# Crystals that contain gallium: formation energy, volume per atom and density

Below are formation energy, volume per atom and density for 12 crystals that contain gallium. The values were computed with MACE-MPA-0, using MACE. Mean atomic masses are taken from the formulas, not from the calculations.

```
crystal             formation energy (eV/atom)  volume per atom (Å³)  density (g/cm³)  mean atomic mass (u)
Li3Al2GaO6 (P31m)                      −2.4165                  10.6            3.138                    20
Sc8GaInN10 (P-1)                       −1.5248                  11.4            4.968                    34
GaAlN2 (Ima2)                          −0.9886                  11.2            4.641                    31
LiVGaS4 (Imma)                         −0.8143                  18.7            3.249                    37
Al2GaB3P3N3 (P31m)                     −0.5696                  11.9            3.377                    24
Ti2Ga (P6_3/mmc)                       −0.4230                  16.3            5.635                    55
Ga4SbP3 (P-43m)                        −0.3117                  22.9            4.478                    62
Ga3In3As4P2 (C222)                     −0.2867                  25.7            4.929                    76
AlGa3Au2 (Pn-3m)                       −0.2821                  19.5            8.954                   105
GaIn2As3 (Cm)                          −0.2644                  27.8            5.227                    87
Al2GaSb3 (Cm)                          −0.1693                  29.9            4.530                    81
AlGa2InSb4 (P1)                        −0.1474                  31.3            5.091                    96
```

The volume per atom of AlGa2InSb4, 31.3 Å³, is the largest in the table. That of Li3Al2GaO6, 10.6 Å³, is the smallest. In most cases, the larger the volume per atom, the higher the formation energy. Sc8GaInN10 and GaAlN2 depart from this. The volume per atom of Sc8GaInN10 is larger (11.4 Å³ against 11.2 Å³), but its formation energy is lower (−1.5248 eV/atom against −0.9886 eV/atom). Crystals that contain nitrogen (3 of them) average 11.5 Å³ in volume per atom. The remaining crystals average 22.5 Å³.